# Surface energy, work function and density of states near the Fermi level of films that contain platinum

Calculations with PBEsol in GPAW with local orbitals provide the surface energy, work function and density of states near the Fermi level of the 9 films that contain platinum shown in the table below.

| crystal | crystal structure | film | surface energy (J/m²) | work function (eV) | DOS within 0.2 eV of the Fermi level (states/eV per atom) |
|---|---|---|---|---|---|
| ZrPtSi2(100) | Pmn2_1 | 6.1 Å | 1.46 | 4.36 | 0.5 |
| Pt2SiGe(010) | P2_1/m | 7.3 Å | 1.62 | 4.86 | 0.4 |
| PtSi(001) | Pnma | 5.9 Å | 1.79 | 4.78 | 0.5 |
| PdPtSi2(100) | Pmn2_1 | 7.1 Å | 1.79 | 4.92 | 0.4 |
| ZnPt3(111) | Cu3Au type | 4.5 Å | 1.94 | 5.46 | 1.1 |
| PtTe2(10-10) | CdI2 type | 7.0 Å | 0.65 | 4.90 | 0.2 |
| PtPb4(100) | P4/nbm | 13.4 Å | 0.72 | 3.80 | 0.5 |
| PtMo(001) | Pmma | 9.8 Å | 2.74 | 5.28 | 0.9 |
| TiPtGe2(100) | Pmn2_1 | 7.4 Å | 1.64 | 4.48 | 0.7 |

Within this set, the largest work function belongs to ZnPt3(111) (5.46 eV), while the smallest work function is found for PtPb4(100) (3.80 eV). The table shows a broad tendency for the surface energy to follow the work function: where the work function is larger, the surface energy is usually higher too. PtTe2(10-10) departs from this tendency. Its work function is larger than that of TiPtGe2(100) (4.90 eV against 4.48 eV), yet its surface energy is lower (0.65 J/m² against 1.64 J/m²).